For each of 11 crystals that contain bromine, the Young's modulus and Debye temperature given in the table were obtained from PET-MAD-S 1.6 calculations carried out with UPET 0.3.1.

```
crystal       structure  Young's modulus (GPa)  elastic Debye temperature (K)
Cs2Pb2I3Br3      Pmc2_1                   14.6                            100
K2Na3Br5         I4/mmm                   27.5                            203
Cs4Au4I7Br5        Cmm2                   17.4                            107
CsPbIBr2         Pmn2_1                   16.3                            107
TiZnBr6             R-3                   38.3                            200
Th2BrN2Cl          P4mm                   99.9                            268
Na3Li3Br2Cl4       C2/m                   40.0                            297
Zn2CdBr4F2       I4/mmm                   41.3                            213
Cs2SnBr3Cl3        R-3m                   15.2                            126
CsSnI2Br           Pmmm                   14.8                            106
Ca3AsBr3          Pm-3m                   60.6                            285
```

On the whole, a higher Debye temperature is accompanied by a higher Young's modulus. One departure from the trend concerns Na3Li3Br2Cl4 and Th2BrN2Cl. With 297 K against 268 K, Na3Li3Br2Cl4 has the higher Debye temperature, but its Young's modulus (40.0 GPa) is lower than that of Th2BrN2Cl (99.9 GPa).

With a Debye temperature of 297 K, Na3Li3Br2Cl4 stands at the top of the set. Cs2Pb2I3Br3 stands at the bottom, with 100 K. Of the crystals in the table, 5 contain caesium. Their Debye temperature averages 109 K, against 244 K for the others. Whether all of these crystals can actually be made is not shown by calculations of this kind, and some of them exist only on paper.